We calculate density of states near the Fermi level and Fermi velocity for 12 elemental crystals with PBEsol, running CP2K, and list the results below.

| crystal | structure | DOS within 0.2 eV of the Fermi level (states/eV per atom) | mean Fermi velocity (×10⁵ m/s) |
|---|---|---|---|
| La | bcc | 2.604 | 3.344 |
| Co | I4/mmm | 1.286 | 3.573 |
| Co | fcc | 1.109 | 3.913 |
| Fe | bcc | 0.912 | 4.131 |
| Pd | I4/mmm | 1.534 | 4.224 |
| Zr | bcc | 1.635 | 4.356 |
| Ag | Cmcm | 0.238 | 13.138 |
| Au | I4/mmm | 0.288 | 13.554 |
| Ag | P6_3/mmc | 0.269 | 13.691 |
| Ag | bcc | 0.279 | 13.792 |
| Ag | I4/mmm | 0.268 | 14.153 |
| Sb | P6/mmm | 0.560 | 15.162 |

- The Fermi velocity and the density of states near the Fermi level tend to move in opposite directions: a higher Fermi velocity usually comes with a lower density of states near the Fermi level.
- Not every pair follows the pattern. For Sb and Ag (Cmcm), the Fermi velocities are 15.162 ×10⁵ m/s and 13.138 ×10⁵ m/s, so Sb has the higher Fermi velocity, yet the densities of states near the Fermi level are 0.560 states/eV per atom and 0.238 states/eV per atom, and the density of states near the Fermi level of Sb is the higher one.
- One more counterexample comes from Zr and Co (fcc). For Fermi velocity, we get 4.356 ×10⁵ m/s for Zr and 3.913 ×10⁵ m/s for Co (fcc). For density of states near the Fermi level, we get 1.635 states/eV per atom for Zr and 1.109 states/eV per atom for Co (fcc). So Zr has the higher Fermi velocity but the higher density of states near the Fermi level.
- For the Fermi velocity, Sb leads the table with 15.162 ×10⁵ m/s, and La comes last with 3.344 ×10⁵ m/s.
- For the 4 entries that contain silver, the mean Fermi velocity comes to 13.694 ×10⁵ m/s. The other entries give 6.532 ×10⁵ m/s.